Listed here are 9 crystals that contain barium together with their minimum direct gap and effective electron mass, which were computed with PBE using VASP 6.6.1. The mean atomic mass listed in the table is not a result of the calculations but follows directly from the chemical formula.

```
crystal,structure,minimum direct gap (eV),electron mass (mₑ),mean atomic mass (u)
BaSnO3,R32,1.377,0.3,60.81
Ba2HgB2O6,R-3m,1.454,0.4,53.90
BaTiO3,C222_1,2.169,0.8,46.64
BaCu2SnSe4,Ama2,0.432,0.1,87.38
Ba3AlAs3,Cmce,0.742,0.7,94.82
Ba4MgZnAs4,I222,0.712,0.4,93.87
BaSn2PbO6,Pmm2,1.307,0.2,67.79
Ba2HfSi2O8,P4bm,4.492,0.5,49.02
Ba2ZnN2,I4/mmm,0.610,0.8,73.61
```

In general, a larger minimum direct gap goes along with a lower mean atomic mass in this set. The tendency does not hold for every pair. Ba3AlAs3 has the larger minimum direct gap (0.742 eV against 0.432 eV for BaCu2SnSe4), yet its mean atomic mass of 94.82 u is higher than that of BaCu2SnSe4, at 87.38 u. A mean minimum direct gap of 2.160 eV is found for the 5 crystals that contain oxygen, against 0.624 eV for all other entries.